Calculations with CHGNet 0.3.0 in the chgnet package were carried out for 10 crystals with the rutile structure, and the resulting density, lattice parameter c and volume per atom are tabulated below. It should be kept in mind that the mean atomic mass depends only on the formula and is not a computed result.

| crystal | density (g/cm³) | mean atomic mass (u) | c (Å) | volume per atom (Å³) |
|---|---|---|---|---|
| PdF2 | 5.8 | 48 | 3.68 | 13.8 |
| TiSe2 | 4.9 | 69 | 3.65 | 23.1 |
| CeO2 | 6.0 | 57 | 3.64 | 16.0 |
| TiS2 | 3.2 | 37 | 3.44 | 19.4 |
| VF2 | 3.7 | 30 | 3.32 | 13.2 |
| Zr2N | 6.6 | 65 | 3.29 | 16.4 |
| MoO2 | 5.8 | 43 | 3.23 | 12.2 |
| RuO2 | 6.8 | 44 | 3.16 | 10.8 |
| Ti2N | 4.9 | 37 | 3.05 | 12.3 |
| TiO2 | 4.1 | 27 | 2.97 | 10.7 |

The lattice parameter c ranges from 2.97 Å for TiO2 to 3.68 Å for PdF2. As a rule, though not without exceptions, the volume per atom is larger for those crystals whose lattice parameter c is larger.

Exceptions do occur. For PdF2, a lattice parameter c of 3.68 Å is found together with a volume per atom of 13.8 Å³, and for TiS2, a lattice parameter c of 3.44 Å together with a volume per atom of 19.4 Å³. Thus PdF2 has the larger lattice parameter c, but its volume per atom is smaller. If one element is taken down its group as in TiO2 2.97 Å, TiS2 3.44 Å, TiSe2 3.65 Å, each step is accompanied by a rise in lattice parameter c.